Computed density of states near the Fermi level and mean nearest-neighbour distance of selected crystals that contain bismuth

This table reports calculated density of states near the Fermi level and mean nearest-neighbour distance for 14 crystals that contain bismuth. The calculations used LDA in CP2K. The mean atomic mass follows from the formula alone and was not calculated.

| crystal | structure | mean atomic mass (u) | DOS within 0.2 eV of the Fermi level (states/eV per atom) | mean nearest-neighbour distance (Å) |
|---|---|---|---|---|
| BiI | rock salt | 167.9 | 0.8 | 3.30 |
| AlIn2Bi3 | P3m1 | 147.3 | 0.0 | 2.79 |
| GeBi2Te4 | R-3m | 143.0 | 0.3 | 3.01 |
| Zr4Bi4C | I4/mmm | 134.8 | 0.9 | 2.66 |
| Bi3Se4 | R-3m | 134.7 | 0.4 | 2.90 |
| YBiTeSe | R3m | 126.1 | 0.5 | 2.95 |
| NiCu2Ag3Bi2 | R3m | 115.9 | 0.3 | 2.69 |
| Zr2GaBi | Amm2 | 115.3 | 0.4 | 2.72 |
| ZnInNiBi | P3m1 | 112.0 | 0.4 | 2.53 |
| Cd6BiAs3 | R-3m | 110.8 | 0.4 | 2.73 |
| CuBiSe2 | R-3m | 107.6 | 0.2 | 2.70 |
| BiO2 | P4_2/mnm | 80.3 | 0.4 | 2.21 |
| NiBBiN | P4/nmm | 73.1 | 0.3 | 1.87 |
| KBiO3 | cubic perovskite | 59.2 | 0.4 | 2.27 |

- With 3.30 Å, BiI shows the largest mean nearest-neighbour distance of the crystals listed, whereas NiBBiN shows the smallest mean nearest-neighbour distance, 1.87 Å.
- A larger mean nearest-neighbour distance generally goes with a higher mean atomic mass in this set.
- Cd6BiAs3 and Zr4Bi4C run counter to this trend. The mean nearest-neighbour distance is 2.73 Å for Cd6BiAs3 and 2.66 Å for Zr4Bi4C, whereas the mean atomic mass is 110.8 u and 134.8 u, so that the mean atomic mass of Cd6BiAs3 is lower despite its larger mean nearest-neighbour distance.